The minimum direct gaps given here for 10 crystals that contain tellurium came from LDA calculations run in VASP 6.6.1. The structures used here had first been relaxed with r2SCAN. Mean atomic masses were taken from the formulas, not from the calculations.

| crystal | minimum direct gap (eV) | mean atomic mass (u) |
|---|---|---|
| Zn4TeSe2S (I-42m) | 1.128 | 72.4 |
| Ge3Sb2Te3S3 (Cm) | 0.564 | 85.5 |
| Sc2GeTe4 (I-4m2) | 0.150 | 96.1 |
| CdPb4Te4S (R3m) | 0.601 | 148.4 |
| Zn2PbTe2Se (Cm) | 0.781 | 112.0 |
| Pb4TeS3 (R-3m) | 0.409 | 131.6 |
| MoTeO6 (P4/mbm) | 0.326 | 39.9 |
| Mg2Zn2CdTe5 (Imm2) | 1.193 | 93.0 |
| RbInTe2 (I4/mcm) | 1.259 | 113.9 |
| Ge2TeSe (Cm) | 0.650 | 88.0 |

Across these crystals, the mean atomic mass and the minimum direct gap varied without any clear relation to each other.

Some of the crystals listed here exist only on paper. The calculations did not establish whether each of them can be made.